Calculations with LDA in VASP supplied the surface energy and ionisation energy of the 16 films with (100) faces shown in the table.

| crystal | crystal structure | film | surface energy (J/m²) | ionisation energy (eV) |
|---|---|---|---|---|
| TiBrCl(100) | P4/nmm | 6.6 Å | 0.4 | 3.77 |
| ZnHgF4(100) | Cmmm | 14.0 Å | 0.4 | 8.14 |
| GaInSb2(100) | Pmn2_1 | 8.8 Å | 0.5 | 4.97 |
| Zn4CdSe5(100) | I-4m2 | 8.0 Å | 0.5 | 5.76 |
| Ga2S3(100) | Imm2 | 7.3 Å | 0.6 | 6.52 |
| Li2LuCl5(100) | I4/m | 4.0 Å | 0.7 | 6.91 |
| Ga2InAs3(100) | Imm2 | 6.1 Å | 0.8 | 5.15 |
| CeO2(100) | I4_1/amd | 4.2 Å | 0.8 | 5.71 |
| Al2Ga2InP5(100) | Imm2 | 7.8 Å | 1.0 | 5.51 |
| SnO2(100) | I4_1/amd | 6.0 Å | 1.3 | 6.81 |
| LaLuO3(100) | Pnma | 8.8 Å | 1.3 | 5.67 |
| GeO2(100) | rutile | 11.0 Å | 1.4 | 8.69 |
| ZrTiO4(100) | P2_1 | 4.8 Å | 1.5 | 7.61 |
| SiGeO4(100) | P-42_1m | 8.5 Å | 1.5 | 8.71 |
| ZrO2(100) | P4_2/nmc | 5.3 Å | 2.0 | 4.88 |
| Mg3Zn2O5(100) | C2/m | 4.3 Å | 2.9 | 4.37 |

In these crystals, the ionisation energy and the surface energy do not appear to be related in any clear way. Although their ionisation energy is almost equal (4.97 eV for GaInSb2(100), 4.88 eV for ZrO2(100)), the two crystals differ markedly in surface energy, with 0.5 J/m² and 2.0 J/m². Of the entries, 8 contain oxygen. Their surface energy averages 1.6 J/m², against 0.6 J/m² for the others.